**Table of ionisation energy and minimum direct gap for films that contain phosphorus**

The table lists ionisation energy and minimum direct gap for 20 films that contain phosphorus, calculated with PBE+D3 in CP2K 2026.2. All crystal structures had been relaxed with PBEsol before these calculations.

```
crystal	crystal structure	film	ionisation energy (eV)	minimum direct gap (eV)
Hg2P3Cl(001)	C2/c	11.2 Å	5.117	0.4
In3Sb2P(10-10)	–	12 Å, P at the surface	4.901	0.4
Ba2Ag2BiP(11-20)	P-6m2	9.4 Å	3.529	0.6
GaIn4As3P2(11-20)	R3m	6.3 Å	5.031	0.7
GaIn4As2P3(11-20)	R3m	6.2 Å	5.100	0.7
AlB2PN2(100)	Imm2	5.3 Å	4.516	0.7
Al2PN(11-20)	R3m	5.2 Å	5.225	0.8
Cd2Ge2As3P(110)	–	8 Å, P at the surface	5.034	0.9
Al2BP3(100)	I-4m2	7.2 Å	5.275	1.1
AlInAsP(11-20)	P3m1	6.1 Å	5.427	1.2
Al2AsP(11-20)	R3m	13.8 Å	5.411	1.3
MgGeAsP(11-20)	R3m	4.0 Å	5.659	1.3
Al5As4P(11-20)	R3m	8.0 Å	5.529	1.4
Si6P2N4O3(010)	–	8 Å, P at the surface	5.480	1.4
Al4InP5(11-20)	R3m	7.8 Å	5.727	1.6
GaP(110)	zinc blende	21.1 Å	5.332	1.7
Al2Ga3P5(11-20)	R3m	3.9 Å	5.948	2.2
Al5As2P3(100)	Imm2	3.9 Å	6.097	2.2
Al2InP3(11-20)	P3m1	4.0 Å	6.077	2.3
Na3PS4(001)	I-43m	10.4 Å	5.849	2.5
```

Where the ionisation energy is higher, the minimum direct gap is usually larger too. An exception: MgGeAsP(11-20) has the higher ionisation energy (5.659 eV against 5.332 eV for GaP(110)) but a smaller minimum direct gap (1.3 eV against 1.7 eV). Likewise, Hg2P3Cl(001) has a higher ionisation energy than AlB2PN2(100) (5.117 eV versus 4.516 eV) but a smaller minimum direct gap (0.4 eV versus 0.7 eV).